Calculations with SevenNet-0 in SevenNet 0.13.0 gave the density, estimated Vickers hardness and bulk modulus listed here. The table holds 15 crystals that contain indium.

```
crystal	density (g/cm³)	estimated Vickers hardness (GPa)	bulk modulus (GPa)
Al2Ga9InN12 (Cm)	5.64	13.32	176.3
GaIn7N8 (Pmm2)	6.55	7.77	118.5
AlGaInP3 (Cm)	3.74	4.73	73.4
GaIn2P3 (Cc)	4.46	4.28	61.8
In6AsP5 (C222)	4.74	4.17	55.7
Al3In3SbAs4P (Cm)	4.52	3.36	54.4
In2AsP (P-4m2)	5.02	3.34	50.2
GaIn2BAs4 (Pm)	5.43	2.92	54.1
Ga4InSb4P (Cm)	5.19	2.54	42.9
GaIn3Sb2P2 (R3m)	5.04	2.41	42.1
Ga5InSb6 (R3)	5.31	2.20	39.0
GaInSb2 (Ima2)	5.34	1.96	36.5
GaIn2Sb3 (Cc)	5.36	1.95	36.7
In4Sb2AsP (R3m)	5.21	1.87	38.9
In4Sb2AsP (Pc)	5.22	1.82	38.3
```

As a rule, a higher estimated Vickers hardness comes with a higher bulk modulus. The rule is not strict. Compare GaInSb2 with In4Sb2AsP (R3m). GaInSb2 has the higher estimated Vickers hardness: 1.96 GPa against 1.87 GPa. Its bulk modulus is lower, though: 36.5 GPa against 38.9 GPa. Consider the 3 crystals that contain aluminium. On average their estimated Vickers hardness is 7.14 GPa. The remaining crystals average 3.10 GPa.